This table holds 15 crystals that contain sulfur. The elastic constant C12, shear modulus, mean nearest-neighbour distance and elastic constant C13 shown for each were calculated with rVV10 in the unnamed plane-wave code.

\begin{tabular}{lrrrrr}
\hline
crystal & structure & C12 (GPa) & shear modulus (GPa) & mean nearest-neighbour distance (Å) & C13 (GPa) \\
\hline
CS2 & rutile & 7.4 & 1.8 & 1.563 & 6.8 \\
CrCu2S4 & P-42m & 17.4 & 15.9 & 2.192 & 10.2 \\
Re4Te5S3 & P3m1 & 12.6 & 17.4 & 2.591 & 29.9 \\
GeBi2Te2S2 & R3m & 29.2 & 17.9 & 2.894 & 21.1 \\
ScSiS3 & P-31m & 29.3 & 19.4 & 2.261 & 9.8 \\
PbSb2Te2S2 & R-3m & 23.1 & 21.9 & 3.002 & 25.4 \\
NbRuS4 & P-6m2 & 72.1 & 22.2 & 2.454 & 12.1 \\
PtSnS4 & P-3m1 & 44.3 & 25.9 & 2.526 & 23.4 \\
Si2SeS3 & P-3m1 & 41.5 & 27.5 & 2.368 & 10.5 \\
CdPbS2 & P4/mmm & 55.1 & 28.9 & 2.898 & 27.6 \\
Mo4Te5S3 & P3m1 & 35.2 & 30.1 & 2.612 & 14.8 \\
ZrNb3S8 & P-3m1 & 31.9 & 30.4 & 2.516 & 13.7 \\
TaWS4 & P-6m2 & 60.2 & 31.7 & 2.469 & 11.2 \\
WMoSe2S2 & P-6m2 & 46.7 & 34.9 & 2.504 & 13.5 \\
WMoS4 & P-3m1 & 54.1 & 37.4 & 2.438 & 12.9 \\
\hline
\end{tabular}

As a rule, where the mean nearest-neighbour distance is larger, the elastic constant C13 is higher too. Compare GeBi2Te2S2 with Re4Te5S3: with mean nearest-neighbour distance values of 2.894 Å and 2.591 Å, the mean nearest-neighbour distance of GeBi2Te2S2 is larger. Its elastic constant C13, however, is lower, at 21.1 GPa against 29.9 GPa.